## Effective hole mass and band gap in crystals that contain sulfur

Below are 12 crystals that contain sulfur. For each, the table gives effective hole mass and band gap, calculated with vdW-DF in SIESTA. Before these calculations, the crystal structures had been relaxed with another method, PBE+D3(BJ).

| crystal | structure | hole mass (mₑ) | band gap (eV) |
|---|---|---|---|
| In2SeS | P-3m1 | 0.195 | 0.63 |
| Ga2In2Se3S | P3m1 | 0.244 | 0.66 |
| Ga3InSe3S | P3m1 | 0.248 | 0.82 |
| Ga4Se3S | P3m1 | 0.272 | 1.03 |
| ZrSnSeS3 | P3m1 | 0.319 | 0.45 |
| ZrHfS4 | P2_1/m | 0.644 | 0.77 |
| Zr2Hf3S10 | P-3m1 | 0.646 | 0.76 |
| SnSeS | Cm | 0.744 | 0.76 |
| WMoSe2S2 | P-6m2 | 0.749 | 0.59 |
| WMoSe2S2 | Cm | 0.754 | 0.86 |
| Mo2Se3S | P2_1/m | 0.902 | 0.76 |
| Mo2TeSeS2 | Pm | 3.394 | 0.38 |

Effective hole mass and band gap do not follow each other in any clear way in this set. Of the crystals listed, 4 contain molybdenum. On average their effective hole mass is 1.450 mₑ, against 0.414 mₑ for the rest.

Mo2TeSeS2 has the largest effective hole mass in the table, at 3.394 mₑ. In2SeS has the smallest effective hole mass, at 0.195 mₑ. WMoSe2S2 (P-6m2) and WMoSe2S2 (Cm) have nearly the same effective hole mass, 0.749 mₑ and 0.754 mₑ. Their band gap differs clearly: 0.59 eV against 0.86 eV.

Not all of these crystals may be possible to make. The calculations do not settle this, and some exist only on paper.